# Point defects in crystals that contain oxygen: change in volume per atom and maximum gap near the Fermi level

Below are PBEsol results for 7 point defects in crystals that contain oxygen. The calculations were run in GPAW 26.7.0 and give the change in volume per atom and maximum gap near the Fermi level of each crystal.

| crystal | crystal structure | defect | change in volume (%) | max. gap near the Fermi level (eV) |
|---|---|---|---|---|
| HfCdB2O6 | R-3 | Bi-doped, cell of 40 atoms | 3.981 | 3.64 |
| ZnCu2O4 | I4_1/amd | In-doped, cell of 28 atoms | 2.391 | 0.25 |
| Zn2Sn3O8 | P6_3mc | F-doped, cell of 26 atoms | 1.806 | 1.09 |
| SiO2 | rutile | 12.5% N, +1% biaxial strain in the (001) plane | 0.990 | 3.62 |
| AuBiO3 | Ama2 | 8.33% N | -0.154 | 0.58 |
| GeO2 | rutile | 6.25% F | 3.546 | 0.89 |
| TaNbO5 | Pm | 5% Cl | 0.722 | 1.93 |

The maximum gap near the Fermi level of Bi-doped HfCdB2O6 is the largest in this set, at 3.64 eV. At the other end, In-doped ZnCu2O4 has a maximum gap near the Fermi level of 0.25 eV. The data give no sign of a systematic connection between maximum gap near the Fermi level and change in volume per atom. In maximum gap near the Fermi level, Bi-doped HfCdB2O6 and SiO2 with 12.5% N are almost the same, with 3.64 eV and 3.62 eV. In change in volume per atom, they differ markedly, with 3.981 % and 0.990 %.